Crystals of space group R-3m: Poisson's ratio and density

Below are the Poisson's ratio and density of 12 crystals of space group R-3m. They were calculated with SevenNet, using SevenNet-0+D3(BJ).

| crystal | Poisson's ratio | density (g/cm³) |
|---|---|---|
| In4SiGe3O14 | 0.330 | 6.673 |
| Sc4AlN5 | 0.290 | 4.363 |
| SnSiO4 | 0.385 | 2.612 |
| Sb2Se3 | 0.356 | 6.060 |
| BaTl2O2 | 0.402 | 8.314 |
| KNa4AuSb2 | 0.381 | 4.307 |
| In4Si3GeO14 | 0.330 | 6.333 |
| Sb2S3 | 0.360 | 4.776 |
| KNa4LiSb2 | 0.315 | 2.771 |
| SrTl2O2 | 0.353 | 8.289 |
| Sb2Te3 | 0.371 | 6.636 |
| Zr3Hf2O10 | 0.316 | 7.954 |

BaTl2O2 had the highest density in the table (8.314 g/cm³), and SnSiO4 had the lowest density (2.612 g/cm³). Comparing density with Poisson's ratio for these crystals gave no clear tendency in either direction. For Sb2S3 4.776 g/cm³, Sb2Se3 6.060 g/cm³, Sb2Te3 6.636 g/cm³, in which one element moved down its group, the density went up at every step. A similar density did not mean a similar Poisson's ratio: Sc4AlN5 and KNa4AuSb2 had 4.363 g/cm³ and 4.307 g/cm³, yet 0.290 and 0.381. The 6 crystals that contain oxygen had a mean density of 6.696 g/cm³, the others one of 4.819 g/cm³.